# Calculated band gaps of crystals of space group R-3m that contain oxygen

The 12 crystals of space group R-3m that contain oxygen in the table were treated with LDA in GPAW, and their band gaps are given as calculated. The calculations rest on structures relaxed earlier with r2SCAN. The mean atomic mass is independent of the calculations, being determined by the formula.

```
crystal,mean atomic mass (u),band gap (eV)
PtSnO2,86,0.00
PtGeO2,75,0.00
LaAgO2,70,2.87
YAgO2,57,2.45
Ba3As2O8,53,4.28
ZnPdO2,51,0.00
ScAgO2,46,2.08
AlAgO2,42,1.45
ZrTiO4,34,1.47
K2SrC2O6,26,3.67
Cu2H3ClO3,24,0.00
B6O,12,1.91
```

Moving down the group gives a steady rise in band gap: ScAgO2 2.08 eV, YAgO2 2.45 eV, LaAgO2 2.87 eV. The mean atomic mass and the band gap show no clear relation in this table.

Calculated with LDA, band gaps tend to fall short of measured ones.